**Density, maximum zone-centre phonon frequency without LO shift and mean nearest-neighbour distance of elemental crystals: calculated values**

For each of 8 elemental crystals, the density, maximum zone-centre phonon frequency without LO shift and mean nearest-neighbour distance were calculated with AM05 using SIESTA and are given in the table below.

| crystal | structure | density (g/cm³) | max. phonon at Γ, no LO shift (cm⁻¹) | mean nearest-neighbour distance (Å) |
|---|---|---|---|---|
| Tl | hcp | 11.45 | 86 | 3.4069 |
| Lu | hcp | 10.53 | 124 | 3.3410 |
| Te | P3_221 | 6.36 | 130 | 2.9412 |
| Y | hcp | 4.67 | 153 | 3.5011 |
| Rh | P6_3/mmc | 12.63 | 255 | 2.6739 |
| Cu | P6_3/mmc | 9.45 | 282 | 2.5069 |
| Ge | P6_3/mmc | 5.13 | 301 | 2.4775 |
| Si | diamond | 2.30 | 519 | 2.3604 |

- Si has the highest maximum zone-centre phonon frequency without LO shift in the table, 519 cm⁻¹, and Tl the lowest, 86 cm⁻¹.
- Most crystals with a higher maximum zone-centre phonon frequency without LO shift show a smaller mean nearest-neighbour distance.
- Compare Y and Lu. The maximum zone-centre phonon frequency without LO shift is 153 cm⁻¹ for Y and 124 cm⁻¹ for Lu, and the mean nearest-neighbour distance is 3.5011 Å for Y and 3.3410 Å for Lu. The crystal with the higher maximum zone-centre phonon frequency without LO shift thus has the larger mean nearest-neighbour distance, against the tendency.